This table gives calculated values of the lattice parameter a, density and lattice parameter b for 20 crystals of space group Pmmm that contain selenium. All calculations were carried out with PET-OMat-S in UPET 0.3.1.

\begin{tabular}{lrrr}
\hline
crystal & a (Å) & density (g/cm³) & b (Å) \\
\hline
Pb2TeSe & 4.5079 & 7.9 & 6.413 \\
CdPb3Te3Se & 4.5009 & 7.7 & 6.415 \\
Cd2Pb2Te3Se & 4.4053 & 7.4 & 6.372 \\
Sn2Pb2TeSe3 & 4.3934 & 7.0 & 6.257 \\
Sn2Pb2TeSe2S & 4.3553 & 6.8 & 6.205 \\
Sn3PbTeSe2S & 4.3285 & 6.3 & 6.147 \\
Pb2SeS & 4.3188 & 7.6 & 8.653 \\
Sn4TeSe2S & 4.2977 & 5.8 & 6.119 \\
Cd2Hg2Te3Se & 4.2836 & 8.1 & 6.032 \\
Hg2Sn2TeSe3 & 4.2798 & 7.6 & 5.912 \\
Pb4SeS3 & 4.2796 & 7.5 & 6.065 \\
Cd2Sn2TeSe3 & 4.2598 & 6.3 & 5.942 \\
Ge2Sn2TeSe3 & 4.2316 & 5.8 & 5.942 \\
Cd2Ge2Te3Se & 4.2244 & 6.4 & 6.032 \\
Mg2Cd2Te3Se & 4.2040 & 5.7 & 5.991 \\
Mg3HgTe2Se2 & 4.1567 & 5.7 & 5.744 \\
Zn2Sn2TeSe3 & 4.1532 & 6.0 & 5.701 \\
Mg3SnTe2Se2 & 4.1303 & 4.9 & 6.013 \\
Mg3CdTe2Se2 & 4.1195 & 5.1 & 5.783 \\
Mg3PtTe2Se2 & 4.0644 & 6.1 & 5.647 \\
\hline
\end{tabular}

Of the crystals in the table, Pb2SeS has the largest lattice parameter b (8.653 Å) and Mg3PtTe2Se2 the smallest lattice parameter b (5.647 Å). There is a general tendency for the lattice parameter b to rise with the lattice parameter a: a larger lattice parameter a mostly goes with a larger lattice parameter b. Hg2Sn2TeSe3 and Cd2Ge2Te3Se go against this tendency. The lattice parameter a is larger for Hg2Sn2TeSe3 (4.2798 Å) than for Cd2Ge2Te3Se (4.2244 Å), whereas the lattice parameter b of Hg2Sn2TeSe3, 5.912 Å, is smaller than that of Cd2Ge2Te3Se, 6.032 Å. With a lattice parameter a of 4.3285 Å, Sn3PbTeSe2S is very close to Pb2SeS (4.3188 Å), but the lattice parameter b differs markedly between the two (6.147 Å against 8.653 Å).